The mean nearest-neighbour distance and density of states near the Fermi level of 14 films that contain aluminium were computed in GPAW 26.7.0 at the PBEsol level and are listed here.

\begin{tabular}{lrrrr}
\hline
crystal & crystal structure & film & mean nearest-neighbour distance (Å) & DOS within 0.2 eV of the Fermi level (states/eV per atom) \\
\hline
AlMo3(010) & Immm & 6.6 Å & 2.621 & 0.89 \\
Zr2Al(11-20) & P6\_3/mmc & 7.3 Å & 2.832 & 1.30 \\
TiTaAl6(010) & C2/m & 3.8 Å & 2.664 & 0.95 \\
ZnAlCu3(001) & – & 8 Å, Zn at the surface & 2.458 & 0.36 \\
TaAlSi(001) & – & 8 Å, Al at the surface & 2.670 & 0.27 \\
Nb2Al(11-20) & P6\_3/mmc & 4.6 Å & 2.674 & 0.96 \\
AlWAs(110) & I4mm & 4.6 Å & 2.551 & 0.89 \\
ZrAlCu(001) & – & 11 Å, Al at the surface & 2.670 & 0.50 \\
VAl(11-20) & WC type & 5.5 Å & 2.512 & 1.12 \\
Al3Ga2Ir5(110) & – & 11 Å, Ga at the surface & 2.544 & 0.32 \\
AlMoGe(001) & – & 8 Å, Al at the surface & 2.614 & 0.85 \\
TiTaAl4(010) & Amm2 & 5.8 Å & 2.740 & 0.62 \\
NaAlSi(100) & P4/nmm & 12.3 Å & 2.703 & 0.09 \\
AlRu3(010) & Immm & 6.5 Å & 2.524 & 1.02 \\
\hline
\end{tabular}

The mean nearest-neighbour distance ranges from 2.458 Å for ZnAlCu3(001) to 2.832 Å for Zr2Al(11-20). Sorting by the density of states near the Fermi level leaves the mean nearest-neighbour distance without a clear pattern.